We calculated the volume per atom and density for 15 crystals that contain phosphorus using PBEsol in VASP, and the results are gathered in the table.

| crystal | structure | volume per atom (Å³) | density (g/cm³) |
|---|---|---|---|
| Al3Ga2P4N | Imm2 | 18.01 | 3.30 |
| Mg3PH3 | Pm-3m | 15.68 | 1.62 |
| Ca2ScPO6 | I4/m | 10.38 | 4.03 |
| Al5P4N | Imm2 | 17.98 | 2.52 |
| MnCoP2 | Pmn2_1 | 11.03 | 6.62 |
| Al5GaAs2P4 | Cm | 21.20 | 3.12 |
| Ag3PTe4 | I-42m | 29.45 | 6.10 |
| HfNbP2 | P6_3mc | 16.68 | 8.29 |
| MgZnPI | Pm | 27.32 | 3.76 |
| AlGaIn2AsP3 | Cm | 23.33 | 4.40 |
| RbTiCuP2 | P-4m2 | 24.63 | 3.49 |
| Sr6BiPN2 | Fm-3m | 26.54 | 4.97 |
| LiBeP | P4/nmm | 12.75 | 2.04 |
| In2AsP | Cm | 26.77 | 5.20 |
| BaBe2P2 | I4/mmm | 17.42 | 4.14 |

There is no clear trend linking the volume per atom to the density in this set. A useful relation: density equals mean atomic mass over volume per atom. Taking the mass in u and the volume in Å³, the factor 1.6605 converts the result to g/cm³. The density spans a range from 1.62 g/cm³ for Mg3PH3 up to 8.29 g/cm³ for HfNbP2, which mark the lowest and highest values in the set.